## Table of distance to the site's neighbours, change in volume per atom and gap between filled and empty levels, carbon-doped crystals

This entry records calculated distance to the site's neighbours, change in volume per atom and gap between filled and empty levels for 12 carbon-doped crystals. All values were obtained with r2SCAN+D3(BJ) as implemented in the unnamed plane-wave code.

\begin{tabular}{lrrrrr}
\hline
crystal & crystal structure & defect & mean distance to neighbours (Å) & change in volume (\%) & gap between filled and empty levels (eV) \\
\hline
SiS2 & CdI2 type & C-doped, cell of 72 atoms & 1.936 & -0.44 & 0.95 \\
MoSe2 & P6\_3/mmc & C-doped, cell of 24 atoms & 2.020 & -0.88 & 0.39 \\
Sb2AsS2 & C2/m & C-doped, cell of 30 atoms & 2.072 & -1.84 & 0.00 \\
InSe & R3m & C-doped, cell of 28 atoms & 2.149 & -3.60 & 0.00 \\
Ga6PN5 & Cm & C-doped, cell of 24 atoms & 1.954 & 0.21 & 0.00 \\
Ta2O5 & Cmmm & C-doped, cell of 28 atoms & 2.091 & 0.00 & 1.22 \\
Si3N4 & P6\_3/m & C-doped, cell of 42 atoms & 1.805 & 0.96 & 1.67 \\
ZnS & wurtzite & C-doped, cell of 48 atoms & 2.095 & -1.43 & 0.80 \\
SiGe6Sn5 & P31m & C-doped, cell of 36 atoms & 2.226 & -3.22 & 0.00 \\
CuInS2 & I-42d & C-doped, cell of 32 atoms & 2.028 & -2.51 & 0.00 \\
Y2Sc2InN5 & C2/m & C-doped, cell of 30 atoms & 2.391 & 0.82 & 0.09 \\
AlGa3P4 & P-4m2 & C-doped, cell of 32 atoms & 2.021 & -2.98 & 0.00 \\
\hline
\end{tabular}

There is a general tendency for the change in volume per atom to be larger in crystals whose gap between filled and empty levels is larger. Comparing C-doped ZnS with C-doped Ga6PN5 gives a counterexample. The gap between filled and empty levels is larger for C-doped ZnS (0.80 eV against 0.00 eV), while the change in volume per atom is smaller (-1.43 % against 0.21 %).